Listed here are work function, mean nearest-neighbour distance, surface energy and density of states near the Fermi level for 11 films that contain molybdenum. The values were obtained from calculations with PBE in CP2K.

| crystal | crystal structure | film | work function (eV) | mean nearest-neighbour distance (Å) | surface energy (J/m²) | DOS within 0.2 eV of the Fermi level (states/eV per atom) |
|---|---|---|---|---|---|---|
| MoSiO4(100) | Cmmm | 9.5 Å | 6.18 | 1.8348 | 1.34 | 0.214 |
| TiMo(010) | Cmmm | 9.3 Å | 4.49 | 2.6835 | 2.15 | 1.178 |
| Pt2Mo(001) | Immm | 16.7 Å | 5.42 | 2.7377 | 2.35 | 0.818 |
| PtMo(100) | Pmma | 11.2 Å | 5.00 | 2.7080 | 2.35 | 0.966 |
| W3Mo2Si10(001) | Fmmm | 11.4 Å | 4.46 | 2.5478 | 2.35 | 0.459 |
| TiMoN2(11-20) | P-3m1 | 9.9 Å | 3.54 | 2.0887 | 2.39 | 0.495 |
| Ni2Mo(001) | Immm | 7.6 Å | 5.01 | 2.5328 | 2.55 | 1.252 |
| NbMo5(010) | Cmmm | 8.9 Å | 4.16 | 2.6936 | 2.71 | 0.883 |
| WMo2(001) | Fmmm | 13.3 Å | 4.01 | 2.6948 | 2.86 | 0.770 |
| TaMoN(100) | P4/nmm | 4.6 Å | 4.14 | 2.0524 | 3.17 | 0.720 |
| MoC(11-20) | WC type | 5.8 Å | 4.29 | 2.0995 | 3.30 | 0.564 |

The largest work function in the table is found for MoSiO4(100) (6.18 eV), the smallest for TiMoN2(11-20) (3.54 eV). Crystals with a larger work function mostly have a lower surface energy. One exception is given by MoC(11-20) and TiMoN2(11-20), with values of work function of 4.29 eV and 3.54 eV and values of surface energy of 3.30 J/m² and 2.39 J/m². Here the crystal with the larger work function, MoC(11-20), has the higher surface energy.